Computed Fermi velocity and net spin moment per atom of crystals that contain manganese

Using BLYP in SIESTA, we computed the Fermi velocity and net spin moment per atom of 6 crystals that contain manganese. The table summarizes these results. Structural relaxation preceded these calculations and used PBEsol.

```
crystal            mean Fermi velocity (×10⁵ m/s)  net moment per atom (μB)
V2MnFe (P4/mmm)                             2.610                      0.14
MnAl (CsCl type)                            2.721                      0.91
MnNi2Sn (Heusler)                           4.389                      0.98
MnCoNiPd (Pmm2)                             2.801                      1.55
MnIr (CsCl type)                            3.389                      1.96
Mn2CoNi (P4/mmm)                            2.550                      2.15
```

Knowing the Fermi velocity of a crystal here does not indicate its net spin moment per atom in any clear way.